For 10 point defects in crystals that contain zirconium, the distance to the site's neighbours and change in volume per atom were calculated with SevenNet-l3i5, using SevenNet, and are given in the following table.

```
crystal	crystal structure	defect	mean distance to neighbours (Å)	change in volume (%)
ZrTiSi4	F222	25% W	2.706	-0.688
Zr2Ti3N5	R-3m	6.67% P	2.401	3.278
Zr3TiWC5	R3m	11.1% Hf	2.313	-0.299
Zr2Hf3N5	R-3m	W-doped, cell of 30 atoms	2.304	-0.863
ZrTiN2	R-3m	O-doped, cell of 28 atoms	2.296	0.275
Zr2AlC	P6_3/mmc	N-doped, cell of 32 atoms	2.283	-0.675
Zr3CN2	P-3m1	8.33% Ta	2.238	-1.131
Zr2SeO3	Pmm2	Hf-doped, cell of 24 atoms	2.131	-0.400
ZrSiC2	P3m1	11.1% Ga	2.119	1.417
Mg2ZrO4	I-42d	3.12% N	2.044	0.124
```

No systematic dependence of the change in volume per atom on the distance to the site's neighbours can be discerned among the crystals listed. Of the crystals listed, 4 contain titanium. Their mean distance to the site's neighbours is 2.429 Å, while that of the others is 2.187 Å.